Below are 9 films that contain titanium with their electron affinity, ionisation energy, band gap and surface energy. All values come from PBEsol calculations run in GPAW.

| crystal | crystal structure | film | electron affinity (eV) | ionisation energy (eV) | band gap (eV) | surface energy (J/m²) |
|---|---|---|---|---|---|---|
| KLaTiO4(100) | P4/nmm | 9.5 Å | 1.995 | 4.52 | 2.523 | 0.9 |
| BaSrHfTiO6(100) | I-4 | 8.5 Å | 3.175 | 6.02 | 2.848 | 1.2 |
| CaTiO3(100) | Pnma | 5.4 Å | 3.179 | 6.26 | 3.076 | 1.0 |
| ZrTiO4(010) | P2_1/m | 5.8 Å | 3.474 | 7.53 | 4.051 | 0.4 |
| Rb2TiCl6(111) | Fm-3m | 22.8 Å | 4.468 | 6.62 | 2.150 | 0.1 |
| TiMoN2O2(001) | C2/m | 18.9 Å | 5.127 | 6.43 | 1.305 | 0.8 |
| TiGeO4(100) | Cmmm | 6.4 Å | 5.205 | 7.82 | 2.612 | 0.5 |
| TiSiO4(110) | Imm2 | 14.6 Å | 5.435 | 6.29 | 0.853 | 1.3 |
| TiSnS4(110) | Imma | 12.5 Å | 5.578 | 6.02 | 0.442 | 0.3 |

- At the two ends of the electron affinity range are TiSnS4(110), with 5.578 eV, and KLaTiO4(100), with 1.995 eV.
- The band gap and the electron affinity tend to move in opposite directions: where the band gap is larger, the electron affinity is usually smaller.
- ZrTiO4(010) and KLaTiO4(100) break the pattern. ZrTiO4(010) has the larger band gap, 4.051 eV to 2.523 eV, but its electron affinity is larger, 3.474 eV to 1.995 eV.